Table of mean nearest-neighbour distance, density and band gap for crystals that contain zinc

Calculations with PBEsol in VASP give the mean nearest-neighbour distance, density and band gap for each of the 8 crystals that contain zinc in the table.

```
crystal      structure  mean nearest-neighbour distance (Å)  density (g/cm³)  band gap (eV)
MgZnSiO4            Cm                                1.737             3.86            2.3
MgZn2Se2S        I-4m2                                2.414             4.25            1.8
Zn3CdSe4            Pm                                2.462             5.44            0.9
Li4Zn4As3P       P-43m                                2.501             4.57            0.9
CdZnS2            R-3m                                2.571             5.66            0.0
TiZnRh2         P4/mmm                                2.611             9.74            0.0
La3Zn       Cu3Au type                                3.429             7.02            0.0
Zn7Ag            P-6m2                                2.695             8.23            0.0
```

With 3.429 Å, the mean nearest-neighbour distance of La3Zn is the largest in the table. The mean nearest-neighbour distance of MgZnSiO4, 1.737 Å, is the smallest. As a tendency, a larger mean nearest-neighbour distance goes with a smaller band gap. A few crystals may depart from it.